**Calculated maximum gap near the Fermi level, distance to the site's neighbours and change in volume per atom of point defects in crystals that contain cadmium**

For 14 point defects in crystals that contain cadmium, we worked out the maximum gap near the Fermi level, distance to the site's neighbours and change in volume per atom. The method was r2SCAN, and the program was VASP 6.6.1. The table shows the values.

```
crystal,crystal structure,defect,max. gap near the Fermi level (eV),mean distance to neighbours (Å),change in volume (%)
CsCdF3,cubic perovskite,"Mg-doped, cell of 35 atoms",4.4,2.04,-3.34
K2CdSe2O6,R-3m,"Al-doped, cell of 44 atoms",3.9,1.68,0.25
Mg3CdO4,P-4m2,"Ga-doped, cell of 32 atoms",2.0,1.89,0.48
MgCd2S3,P6_3mc,"Hg-doped, cell of 36 atoms",1.9,2.56,0.15
CdSiP2,I-42d,10% Ga,1.5,2.44,-0.92
CdP2,Pna2_1,"Ge-doped, cell of 24 atoms",1.2,2.31,1.31
ZnCd4Se5,I-4m2,10% P,1.0,2.52,-1.41
Cd3HgS4,P-43m,"Ag-doped, cell of 32 atoms",0.9,2.51,-0.72
MgZnCdO3,Cm,25% Ag,0.6,2.19,-1.10
Cd2HgTe3,P3m1,"P-doped, cell of 24 atoms",0.5,2.51,-2.98
CdCu2SnS4,I-42m,"Bi-doped, cell of 32 atoms",0.5,2.64,1.59
CdHg2Te3,Imm2,"Bi-doped, cell of 30 atoms",0.5,3.05,2.50
CsCd4As3,P4/mmm,"Sr-doped, cell of 32 atoms",0.3,4.10,-3.60
CdPb3S4,Pmmm,16.7% Sb,0.2,2.81,-1.37
```

The distance to the site's neighbours is largest for Sr-doped CsCd4As3, at 4.10 Å. It is smallest for Al-doped K2CdSe2O6, at 1.68 Å. There is a trend in the table. Crystals with a larger maximum gap near the Fermi level tend to have a smaller distance to the site's neighbours.

Hg-doped MgCd2S3 and MgZnCdO3 with 25% Ag go against this trend. The maximum gap near the Fermi level of Hg-doped MgCd2S3 is larger (1.9 eV against 0.6 eV). But its distance to the site's neighbours is larger (2.56 Å against 2.19 Å). Taking only the 3 crystals that contain oxygen, the mean distance to the site's neighbours is 1.92 Å. Taking all the others, it is 2.68 Å.